Data for crystals of three elements: calculated formation energy and density

This table collects calculated formation energy and density for 17 crystals of three elements. The method throughout is r2SCAN+rVV10, and the program is the unnamed code. The mean atomic mass is not a result of the calculations. It follows directly from the chemical formula.

| crystal | structure | formation energy (eV/atom) | density (g/cm³) | mean atomic mass (u) |
|---|---|---|---|---|
| TaWC | P3m1 | -0.40 | 16.0 | 125.6 |
| NiIrSi2 | Pmn2_1 | -0.64 | 9.7 | 76.8 |
| W3Te5Se | Cm | -0.16 | 9.3 | 140.9 |
| GePb4C3 | R3m | 1.20 | 9.1 | 117.2 |
| PtWSe4 | P3m1 | -0.33 | 8.9 | 115.8 |
| ReMo3Se8 | Pmm2 | -0.61 | 7.4 | 92.2 |
| SiPbN2 | P3m1 | -0.27 | 7.2 | 65.8 |
| CdPbS2 | I4/mcm | -0.66 | 7.1 | 95.9 |
| Co3NiSi4 | R3 | -0.50 | 6.8 | 43.5 |
| NbPt3S8 | P-3m1 | -0.60 | 6.6 | 77.9 |
| Ti3Pb2O8 | C2/m | -2.75 | 6.4 | 52.8 |
| Zn4Se3S | Pm-3m | -0.58 | 6.1 | 66.3 |
| NbWS4 | P-6m2 | -1.12 | 6.0 | 67.5 |
| In2BrN | P-6m2 | -0.15 | 5.2 | 80.9 |
| ZnCd2S3 | Imm2 | -0.89 | 4.7 | 64.4 |
| Si2GeSn | P31m | 0.09 | 4.3 | 61.9 |
| AlInS3 | R3c | -1.04 | 4.1 | 47.6 |

Among these crystals the density is highest for TaWC and lowest for AlInS3, with values of 16.0 g/cm³ and 4.1 g/cm³. Broadly, the density follows the mean atomic mass: a higher mean atomic mass mostly goes with a higher density. Compare In2BrN with SiPbN2: the mean atomic mass of In2BrN is higher (80.9 u against 65.8 u), while its density is lower (5.2 g/cm³ against 7.2 g/cm³). This runs against the tendency. In2BrN is less dense than SiPbN2 even though its atoms are heavier. The reason is that they take up more room, 25.889 Å³ per atom against 15.154 Å³, and density is the mean atomic mass divided by the volume per atom. Averaged over the 4 crystals that contain tungsten, the density is 10.1 g/cm³, compared with 6.5 g/cm³ for the rest.